Worked example: electron affinity, band gap and ionisation energy of films with (11-20) faces

Let us work through a set of 11 films with (11-20) faces. Their electron affinity, band gap and ionisation energy were calculated with GPAW 26.7.0 at the PBE0@PBE level and are listed below. Keep in mind that the geometries come from an earlier relaxation with r2SCAN.

| crystal | crystal structure | film | electron affinity (eV) | band gap (eV) | ionisation energy (eV) |
|---|---|---|---|---|---|
| Al2GaAs3(11-20) | P3m1 | 10.1 Å | 3.872 | 2.1 | 5.97 |
| Ga3AlAs4(11-20) | P3m1 | 10.0 Å | 3.321 | 2.6 | 5.91 |
| Al4SbAs2P(11-20) | P3m1 | 4.1 Å | 3.118 | 3.2 | 6.34 |
| CaCd2P2(11-20) | P-3m1 | 8.6 Å | 3.036 | 2.0 | 5.02 |
| Cd2TeSe(11-20) | P3m1 | 4.5 Å | 2.993 | 3.6 | 6.63 |
| ZnCdTe2(11-20) | P3m1 | 6.6 Å | 2.951 | 3.4 | 6.32 |
| KBiS2(11-20) | R-3m | 10.2 Å | 2.641 | 2.5 | 5.13 |
| KInS2(11-20) | R-3m | 5.9 Å | 2.245 | 3.4 | 5.68 |
| MgBeSe2(11-20) | P3m1 | 9.7 Å | 2.174 | 4.6 | 6.80 |
| RbBrO3(11-20) | R3m | 12.3 Å | 1.605 | 6.4 | 8.05 |
| Cs2O(11-20) | R-3m | 8.3 Å | 0.864 | 2.7 | 3.57 |

Reading down the band gap column, RbBrO3(11-20) has the largest value at 6.4 eV, and CaCd2P2(11-20) has the smallest at 2.0 eV. There is a clear tendency here: where the band gap is larger, the ionisation energy is usually higher too. An exception appears with Cs2O(11-20) and Al2GaAs3(11-20). Although Cs2O(11-20) has the larger band gap (2.7 eV against 2.1 eV), its ionisation energy of 3.57 eV is lower than the 5.97 eV of Al2GaAs3(11-20).